**Calculated maximum shift of a host atom and outward shift of the neighbours for iron vacancies**

This data set contains 13 iron vacancies. For each, UPET 0.3.1 with PET-OMat-S provides the calculated maximum shift of a host atom and outward shift of the neighbours.

<table>
<tr><th>crystal</th><th>crystal structure</th><th>defect</th><th>max. shift of a host atom (Å)</th><th>mean outward shift of neighbours (Å)</th></tr>
<tr><td>MgFeF4</td><td>Cmmm</td><td>Fe vacancy, cell of 23 atoms</td><td>0.25</td><td>0.15</td></tr>
<tr><td>FeCo3</td><td>P4/mmm</td><td>Fe vacancy, cell of 31 atoms</td><td>0.19</td><td>-0.06</td></tr>
<tr><td>Fe2B</td><td>I4/mcm</td><td>Fe vacancy, cell of 23 atoms</td><td>0.14</td><td>-0.03</td></tr>
<tr><td>ScFeGe</td><td>P-62m</td><td>Fe vacancy, cell of 26 atoms</td><td>0.11</td><td>0.03</td></tr>
<tr><td>LiFeP</td><td>P4/nmm</td><td>Fe vacancy, cell of 23 atoms</td><td>0.11</td><td>-0.08</td></tr>
<tr><td>Cr2FeO4</td><td>spinel</td><td>Fe vacancy, cell of 27 atoms</td><td>0.09</td><td>0.09</td></tr>
<tr><td>NbFeSb</td><td>half-Heusler</td><td>Fe vacancy, cell of 23 atoms</td><td>0.08</td><td>-0.05</td></tr>
<tr><td>AlFe</td><td>CsCl type</td><td>Fe vacancy, cell of 31 atoms</td><td>0.08</td><td>-0.02</td></tr>
<tr><td>FeCo2NiB2</td><td>Cm</td><td>Fe vacancy, cell of 35 atoms</td><td>0.07</td><td>-0.03</td></tr>
<tr><td>FeS2</td><td>Pnnm</td><td>Fe vacancy, cell of 23 atoms</td><td>0.06</td><td>0.03</td></tr>
<tr><td>FePd</td><td>R-3m</td><td>Fe vacancy, cell of 31 atoms</td><td>0.05</td><td>0.00</td></tr>
<tr><td>FeCoNi</td><td>P3m1</td><td>Fe vacancy, +1.5% biaxial strain in the (0001) plane, cell of 26 atoms</td><td>0.05</td><td>-0.03</td></tr>
<tr><td>MnFePd6</td><td>Fm-3m</td><td>Fe vacancy, cell of 31 atoms</td><td>0.01</td><td>0.01</td></tr>
</table>

The outward shift of the neighbours varies without any clear dependence on the maximum shift of a host atom. The maximum shift of a host atom ranges from 0.01 Å for the Fe vacancy in MnFePd6 to 0.25 Å for the Fe vacancy in MgFeF4.